## Calculated values of minimum direct gaps across crystals that contain oxygen

Below we give the minimum direct gaps for 17 crystals that contain oxygen, as calculated with LDA in FLEUR MaX-R8.1. The geometries stem from an earlier relaxation at the HSE06 level. We obtain the mean atomic mass from the chemical formula, not from the calculations.

| crystal | structure | minimum direct gap (eV) | mean atomic mass (u) |
|---|---|---|---|
| MgSiO3 | Cmcm | 5.13 | 20.1 |
| HfO2 | P4_2/nmc | 4.54 | 70.2 |
| YAsO3 | R3m | 4.38 | 42.4 |
| BaSrScSbO6 | R3 | 3.73 | 48.8 |
| ZrO2 | P2_1/c | 3.65 | 41.1 |
| Sr2TaAlO6 | Fm-3m | 3.62 | 47.9 |
| SrO | CsCl type | 2.72 | 51.8 |
| AlCuO2 | R-3m | 2.55 | 30.6 |
| Ba2TaAsO6 | Fm-3m | 2.29 | 62.7 |
| BaSrScBiO6 | R3 | 2.13 | 57.5 |
| SrTiO3 | cubic perovskite | 2.13 | 36.7 |
| SnO2 | Fd-3m | 1.91 | 50.2 |
| SrSnO3 | Imma | 1.88 | 50.9 |
| GeO2 | rutile | 1.78 | 34.9 |
| SnO2 | fluorite | 1.70 | 50.2 |
| SrSc2HfO6 | P4/mmm | 1.66 | 45.2 |
| BaSrPb2O6 | Imm2 | 0.36 | 73.5 |

The largest minimum direct gap belongs to MgSiO3 (5.13 eV) and the smallest minimum direct gap to BaSrPb2O6 (0.36 eV). No systematic connection between minimum direct gap and mean atomic mass appears in these data.